The defect formation energy, density of states near the Fermi level and maximum shift of a host atom tabulated here were calculated for 16 point defects in crystals that contain aluminium. The calculations used r2SCAN and were run in the unnamed code.

```
crystal     crystal structure                                                                  defect  defect formation energy (eV)  DOS within 0.4 eV of the Fermi level (states/eV per atom)  max. shift of a host atom (Å)
Zr2Al3Au                 R-3m                                     Al-on-Au antisite, cell of 48 atoms                          0.35                                                      0.631                           0.03
ThAl8Fe4               I4/mmm                      Fe-on-Al antisite (14-fold site), cell of 26 atoms                          0.56                                                      0.508                           0.04
ThLuAl6                 P-6m2                             Al vacancy (12-fold site), cell of 23 atoms                          1.72                                                      0.344                           0.05
ThAl3                P6_3/mmc                                            Al vacancy, cell of 23 atoms                          0.86                                                      0.419                           0.05
Nb3AlC2              P6_3/mmc                                            Al vacancy, cell of 47 atoms                          3.25                                                      0.338                           0.08
Al3Ru2                 I4/mmm                    Al vacancy (next to 6 Al and 8 Ru), cell of 44 atoms                          3.35                                                      0.353                           0.08
Al2Mo                  P4/mmm  Mo vacancy, +0.75% biaxial strain in the (001) plane, cell of 47 atoms                          2.13                                                      0.462                           0.10
Al5Mo                    R-3c            Mo-on-Al antisite (next to 10 Al and 2 Mo), cell of 48 atoms                          2.39                                                      0.277                           0.12
Al6Cu5Ir                 Pmmm                    Cu vacancy (next to 8 Al and 6 Cu), cell of 23 atoms                          0.36                                                      0.237                           0.13
Al10WMo                  P312                              Al vacancy (site 2 of 5), cell of 35 atoms                          2.12                                                      0.250                           0.13
TiNbAl12W2             I4/mmm         Al vacancy (next to 8 Al, 1 Nb, 1 Ti and 2 W), cell of 31 atoms                          1.87                                                      0.250                           0.13
Al2CoNi                  P2_1                                     Al-on-Ni antisite, cell of 32 atoms                          0.56                                                      0.573                           0.14
Ti6AlSiC4               P-6m2                                        H interstitial, cell of 49 atoms                         -0.21                                                      0.299                           0.15
AlMoB                    Cmcm                                            Al vacancy, cell of 29 atoms                          1.57                                                      0.235                           0.23
TiAlIr2                P4/mmm                                        O interstitial, cell of 33 atoms                         -0.32                                                      0.326                           0.35
AlCd2AgTe4               Pmm2                                       Al interstitial, cell of 33 atoms                          1.91                                                      0.113                           0.66
```

In terms of maximum shift of a host atom, the Al interstitial in AlCd2AgTe4 (0.66 Å) and the Al-on-Au antisite in Zr2Al3Au (0.03 Å) mark the two ends of the range. On balance, a larger maximum shift of a host atom goes with a lower density of states near the Fermi level in this set. One departure from the trend involves the Al-on-Ni antisite in Al2CoNi and the Al vacancy in Nb3AlC2. The maximum shift of a host atom is 0.14 Å for the Al-on-Ni antisite in Al2CoNi and 0.08 Å for the Al vacancy in Nb3AlC2, whereas the density of states near the Fermi level is 0.573 states/eV per atom and 0.338 states/eV per atom respectively, so the density of states near the Fermi level of the Al-on-Ni antisite in Al2CoNi is higher despite its larger maximum shift of a host atom. Likewise, the O interstitial in TiAlIr2 has a larger maximum shift of a host atom than the Cu vacancy in Al6Cu5Ir (0.35 Å and 0.13 Å respectively), whereas its density of states near the Fermi level, at 0.326 states/eV per atom, is higher than that of the Cu vacancy in Al6Cu5Ir, at 0.237 states/eV per atom. Energies are quoted for neutral defects and refer to atoms being exchanged with the pure elements.